# Computed change in volume per atom, substitution energy, distance to the site's neighbours and maximum gap near the Fermi level for chlorine-doped crystals

The table below lists the change in volume per atom, substitution energy, distance to the site's neighbours and maximum gap near the Fermi level of 7 chlorine-doped crystals, calculated with r2SCAN in VASP.

```
crystal   crystal structure                      defect  change in volume (%)  substitution energy (eV)  mean distance to neighbours (Å)  max. gap near the Fermi level (eV)
Al2O3                  R-3c  Cl-doped, cell of 40 atoms                  5.71                     10.55                            2.220                                6.46
MgSe               wurtzite  Cl-doped, cell of 36 atoms                  0.82                      1.75                            2.646                                3.18
Zn3Al2S6                 R3  Cl-doped, cell of 33 atoms                  1.84                      1.77                            2.410                                2.81
CsAg2Br3               Cmcm  Cl-doped, cell of 24 atoms                 -0.88                     -0.12                            2.742                                2.63
SiC                wurtzite  Cl-doped, cell of 36 atoms                  3.68                      7.50                            2.412                                1.97
In2CdSe4              P-42m  Cl-doped, cell of 28 atoms                  1.59                      0.47                            2.719                                1.23
CoSbS                 P2_13  Cl-doped, cell of 24 atoms                  1.29                      1.00                            2.483                                0.69
```

Crystals with a larger distance to the site's neighbours tend to have a lower substitution energy. The comparison of Cl-doped MgSe with Cl-doped CoSbS departs from the trend: the distance to the site's neighbours is 2.646 Å for Cl-doped MgSe and 2.483 Å for Cl-doped CoSbS, but the substitution energy is 1.75 eV and 1.00 eV, so Cl-doped MgSe has the higher value. The highest substitution energy in the table belongs to Cl-doped Al2O3 (10.55 eV), the lowest to Cl-doped CsAg2Br3 (-0.12 eV). Cl-doped Zn3Al2S6 and Cl-doped SiC differ little in distance to the site's neighbours (2.410 Å and 2.412 Å) but markedly in substitution energy (1.77 eV and 7.50 eV).

Defect energies here refer to neutral defects and to atoms exchanged with the pure elements.